Maximum atomic spin moment and degree of spin polarisation near the Fermi level across crystals that contain arsenic

Calculated maximum atomic spin moment and degree of spin polarisation near the Fermi level for 13 crystals that contain arsenic follow. Method: SCAN, program: VASP. These calculations start from structures relaxed with PBEsol.

```
crystal    structure  max. spin moment of an atom (μB)  degree of spin polarisation (%)
RbMn2AsSe      I-4m2                             4.227                               42
Fe2AsBr          R3m                             3.119                               70
Fe2AsCl          R3m                             3.086                               58
Fe2AsI           R3m                             2.843                               37
CrFeAsP         P3m1                             2.787                               55
CrRuAs2       Pmc2_1                             2.762                               44
CrCoAs2       Pmc2_1                             2.549                               35
BaMn2As2      I4/mmm                             2.455                               32
KBaFe4As4       C2/m                             2.229                                2
LaFeAsO       P4/nmm                             1.965                               53
SrCoAsO2      P4/mmm                             1.895                               16
MgCoAsCl        P3m1                             1.833                               19
KFe2As2       I4/mmm                             1.452                               19
```

At the top of the degree of spin polarisation near the Fermi level range is Fe2AsBr with 70 %. At the bottom is KBaFe4As4 with 2 %. As a rule, the maximum atomic spin moment is larger in crystals whose degree of spin polarisation near the Fermi level is higher. The tendency does not hold for CrFeAsP and RbMn2AsSe. Despite a higher degree of spin polarisation near the Fermi level (55 % against 42 %), CrFeAsP has a smaller maximum atomic spin moment, 2.787 μB against 4.227 μB. The same break in the trend shows for LaFeAsO and Fe2AsI. The degree of spin polarisation near the Fermi level of LaFeAsO is higher, 53 % against 37 %, while its maximum atomic spin moment (1.965 μB) is smaller than that of Fe2AsI (2.843 μB). The series Fe2AsCl 58 %, Fe2AsBr 70 %, Fe2AsI 37 % shows no steady trend in degree of spin polarisation near the Fermi level. Averaged over the 3 crystals that contain cobalt, degree of spin polarisation near the Fermi level is 23 %. Over the remaining crystals it is 41 %.